## Computed density, volume per atom, band gap and formation energy of crystals that contain silicon

Using HSE06 in VASP 6.6.1, we calculated the density, volume per atom, band gap and formation energy of 9 crystals that contain silicon, which the table below summarizes.

| crystal | structure | density (g/cm³) | volume per atom (Å³) | band gap (eV) | formation energy (eV/atom) |
|---|---|---|---|---|---|
| SiSnPb2Sb4 | I-4 | 7.86 | 27.699 | 0.00 | 0.192 |
| Be2SiSnSb3As | P1 | 5.11 | 24.563 | 0.63 | -0.054 |
| CdCu2SiTe4 | Ama2 | 5.68 | 28.437 | 1.24 | -0.285 |
| MgSiP2 | I-42d | 2.29 | 20.723 | 2.00 | -0.494 |
| Ag2HgSiTeSe2O | Cm | 6.07 | 25.499 | 0.98 | -0.515 |
| Ru2SiGe | Heusler | 9.79 | 12.838 | 0.00 | -0.605 |
| CaSiAs2 | I-42d | 3.75 | 24.154 | 1.59 | -0.661 |
| SnSiO4 | I-4 | 3.16 | 18.444 | 5.24 | -2.166 |
| TiSiO4 | I-4 | 1.91 | 20.312 | 5.93 | -3.087 |

The formation energy mostly increases together with the volume per atom. Compared with Ru2SiGe, TiSiO4 has a larger volume per atom (20.312 Å³ against 12.838 Å³) but a lower formation energy (-3.087 eV/atom against -0.605 eV/atom), contrary to the trend.

Such calculations leave open whether each crystal can be prepared. Some of them exist only on paper.